The following density and mean nearest-neighbour distance of 7 crystals of space group I4mm that contain oxygen were calculated with VASP at the r2SCAN level. The mean atomic mass is not a calculated result but follows from the formula.

| crystal | mean atomic mass (u) | density (g/cm³) | mean nearest-neighbour distance (Å) |
|---|---|---|---|
| HfSnPb2O6 | 80.8 | 9.6 | 2.1441 |
| CeCdCuO4 | 54.3 | 7.2 | 2.1192 |
| Ba3HfTiO7 | 62.5 | 6.9 | 2.2030 |
| CrW3O12 | 49.7 | 6.0 | 1.7791 |
| HfWO5 | 63.2 | 5.5 | 1.8673 |
| Ca3HfGeO7 | 40.3 | 5.3 | 2.0384 |
| BaCaTiO4 | 41.3 | 4.9 | 2.1292 |

The density of HfSnPb2O6, 9.6 g/cm³, is the highest density listed, while that of BaCaTiO4, 4.9 g/cm³, is the lowest density. Where the density is higher, the mean atomic mass is mostly higher too.

Compare CeCdCuO4 with HfWO5: the density is 7.2 g/cm³ against 5.5 g/cm³, while the mean atomic mass is 54.3 u against 63.2 u, so the mean atomic mass of CeCdCuO4 is lower despite its higher density. Despite heavier atoms, HfWO5 has the lower density. The reason is the volume per atom: 19.2 Å³ for HfWO5 against 12.5 Å³ for CeCdCuO4. Density is the mean atomic mass divided by that volume.